Band gap and ionisation energy of films with (010) faces

I ran PBE0@PBE calculations in GPAW 26.7.0 for 11 films with (010) faces, and the table collects their band gap and ionisation energy. Before these calculations, the structures had been relaxed with PBEsol.

| crystal | crystal structure | film | band gap (eV) | ionisation energy (eV) |
|---|---|---|---|---|
| ZrHfO4(010) | Pc | 10.1 Å | 6.005 | 8.6 |
| HfSiO4(010) | Cmmm | 6.5 Å | 4.673 | 9.0 |
| RbYCdAs2(010) | Cmc2_1 | 22.5 Å | 1.655 | 4.2 |
| InI(010) | Cmcm | 6.2 Å | 3.256 | 5.3 |
| BaCSNCl(010) | P2_1/m | 6.9 Å | 5.693 | 6.5 |
| Ga3AsP2(010) | Cm | 11.7 Å | 2.339 | 5.9 |
| Mg2SnO4(010) | Pbam | 14.7 Å | 5.421 | 8.4 |
| SiGeO4(010) | Pc | 7.1 Å | 5.718 | 9.8 |
| CsI3(010) | Pnma | 13.6 Å | 3.409 | 6.7 |
| MgZnO2(010) | Cm | 4.9 Å | 4.646 | 7.5 |
| PbF2(010) | Pnma | 5.8 Å | 6.450 | 7.6 |

Of all entries, SiGeO4(010) has the highest ionisation energy, at 9.8 eV, and RbYCdAs2(010) has the lowest, at 4.2 eV. Sorting by ionisation energy puts the crystals roughly, but not exactly, in order of rising band gap. HfSiO4(010) does not fit the trend. Compared with PbF2(010), its ionisation energy is higher (9.0 eV against 7.6 eV), while its band gap is smaller (4.673 eV against 6.450 eV). Of the entries, 5 contain oxygen. Their mean ionisation energy is 8.7 eV, while the other crystals come to 6.0 eV.